**Volume per atom, formation energy, band gap and density for a set of crystals of space group Imma that contain oxygen**

This table holds calculated volume per atom, formation energy, band gap and density for 7 crystals of space group Imma that contain oxygen. The method is PBEsol, the program VASP.

\begin{tabular}{lrrrr}
\hline
crystal & volume per atom (Å³) & formation energy (eV/atom) & band gap (eV) & density (g/cm³) \\
\hline
Li2CoNiO4 & 8.084 & -1.482 & 0.0 & 5.020 \\
BaZrSi2O7 & 10.736 & -2.806 & 2.1 & 5.578 \\
BaZrGe2O7 & 11.742 & -2.362 & 2.2 & 6.246 \\
BaZrSn2O7 & 13.424 & -2.382 & 2.3 & 6.499 \\
HfSnO4 & 15.116 & -2.397 & 2.2 & 6.613 \\
BaZrPb2O7 & 14.498 & -1.916 & 0.5 & 7.861 \\
AlBiO3 & 10.747 & -2.197 & 1.4 & 8.775 \\
\hline
\end{tabular}

A larger band gap tends to go with a lower formation energy. Compare BaZrSn2O7 with BaZrSi2O7: band gap 2.3 eV against 2.1 eV, formation energy −2.382 eV/atom against −2.806 eV/atom. The band gap of BaZrSn2O7 is larger, and still its formation energy is higher. In the series BaZrSi2O7 2.1 eV, BaZrGe2O7 2.2 eV, BaZrSn2O7 2.3 eV, BaZrPb2O7 0.5 eV, one element moves down its group, but the band gap does not change in one direction throughout.

PBEsol usually gives band gaps below the measured values.